Crystals that contain sulfur: Poisson's ratio, Debye temperature and longitudinal speed of sound

The table lists the Poisson's ratio, Debye temperature and longitudinal speed of sound of 15 crystals that contain sulfur, all calculated with MACE-MPA-0 in MACE.

```json
[
  {"crystal": "Sc3SN2", "structure": "Immm", "Poisson's ratio": 0.208, "elastic Debye temperature (K)": 705, "longitudinal speed of sound (km/s)": 8.37},
  {"crystal": "Li2CS3", "structure": "P6_3/mcm", "Poisson's ratio": 0.272, "elastic Debye temperature (K)": 421, "longitudinal speed of sound (km/s)": 5.72},
  {"crystal": "Mg2Zn3CdS6", "structure": "P31m", "Poisson's ratio": 0.327, "elastic Debye temperature (K)": 313, "longitudinal speed of sound (km/s)": 5.20},
  {"crystal": "Zr2Hf4CS5", "structure": "Cm", "Poisson's ratio": 0.283, "elastic Debye temperature (K)": 335, "longitudinal speed of sound (km/s)": 4.72},
  {"crystal": "ZnIn4CdS8", "structure": "F-43m", "Poisson's ratio": 0.340, "elastic Debye temperature (K)": 269, "longitudinal speed of sound (km/s)": 4.63},
  {"crystal": "Ge4Se3S", "structure": "Pm-3m", "Poisson's ratio": 0.275, "elastic Debye temperature (K)": 299, "longitudinal speed of sound (km/s)": 4.54},
  {"crystal": "Cd4SnS5", "structure": "R-3m", "Poisson's ratio": 0.326, "elastic Debye temperature (K)": 262, "longitudinal speed of sound (km/s)": 4.30},
  {"crystal": "Zn6Te2SeS3", "structure": "Pmm2", "Poisson's ratio": 0.314, "elastic Debye temperature (K)": 253, "longitudinal speed of sound (km/s)": 4.20},
  {"crystal": "SiGeS4", "structure": "I-4", "Poisson's ratio": 0.224, "elastic Debye temperature (K)": 278, "longitudinal speed of sound (km/s)": 4.09},
  {"crystal": "La3Sb2S", "structure": "P-3m1", "Poisson's ratio": 0.266, "elastic Debye temperature (K)": 236, "longitudinal speed of sound (km/s)": 4.00},
  {"crystal": "CdSnS2", "structure": "P4/mmm", "Poisson's ratio": 0.328, "elastic Debye temperature (K)": 236, "longitudinal speed of sound (km/s)": 3.97},
  {"crystal": "Zn3HgSe2S2", "structure": "Cm", "Poisson's ratio": 0.324, "elastic Debye temperature (K)": 235, "longitudinal speed of sound (km/s)": 3.95},
  {"crystal": "Na4ZnCdS4", "structure": "I222", "Poisson's ratio": 0.312, "elastic Debye temperature (K)": 235, "longitudinal speed of sound (km/s)": 3.87},
  {"crystal": "CdHg4S5", "structure": "I-4m2", "Poisson's ratio": 0.361, "elastic Debye temperature (K)": 168, "longitudinal speed of sound (km/s)": 3.23},
  {"crystal": "Pb2SeS", "structure": "C2/m", "Poisson's ratio": 0.287, "elastic Debye temperature (K)": 188, "longitudinal speed of sound (km/s)": 3.18}
]
```

Where the Debye temperature was higher, the longitudinal speed of sound was usually higher too. One counterexample was SiGeS4, whose Debye temperature of 278 K was higher than that of Cd4SnS5, at 262 K. Its longitudinal speed of sound, 4.09 km/s, was nevertheless lower than the 4.30 km/s found for Cd4SnS5. The Debye temperature ranged from 168 K for CdHg4S5 to 705 K for Sc3SN2.